Calculated effective electron mass and minimum direct gap of crystals of space group R-3m that contain sulfur

In the following table I have gathered the effective electron mass and minimum direct gap of 12 crystals of space group R-3m that contain sulfur, which were obtained from r2SCAN calculations carried out in VASP. The column for mean atomic mass follows from the formula alone and is therefore not a calculated result.

| crystal | mean atomic mass (u) | electron mass (mₑ) | minimum direct gap (eV) |
|---|---|---|---|
| Sn2Se3S | 84.40 | 0.34 | 0.681 |
| Rb2ZnSeSO6 | 40.30 | 0.60 | 4.595 |
| NaPt2S3 | 84.89 | 0.43 | 1.213 |
| GaAuS2 | 82.70 | 0.26 | 1.779 |
| KSbS2 | 56.24 | 0.26 | 1.616 |
| CsPt2S3 | 103.21 | 0.53 | 1.485 |
| GaCuS2 | 49.35 | 0.31 | 1.615 |
| CuInS2 | 60.62 | 0.37 | 1.570 |
| InAuS2 | 93.98 | 0.21 | 1.475 |
| AlAuS2 | 72.02 | 0.32 | 2.482 |
| KYS2 | 48.03 | 0.57 | 3.466 |
| Mg3ZnS4 | 33.32 | 0.35 | 2.674 |

At 4.595 eV, the minimum direct gap of Rb2ZnSeSO6 is the largest in the table, whereas Sn2Se3S has the smallest minimum direct gap, with 0.681 eV. In most cases, the crystals with a larger minimum direct gap are the ones whose mean atomic mass is lower, so the two properties tend to change in opposite directions.

When CsPt2S3 and Sn2Se3S are compared, the tendency is reversed: CsPt2S3 has the larger minimum direct gap, 1.485 eV against 0.681 eV, yet its mean atomic mass is higher, 103.21 u against 84.40 u. In the series AlAuS2 2.482 eV, GaAuS2 1.779 eV, InAuS2 1.475 eV, only one element changes as it moves down a group of the periodic table, and the minimum direct gap falls at each step.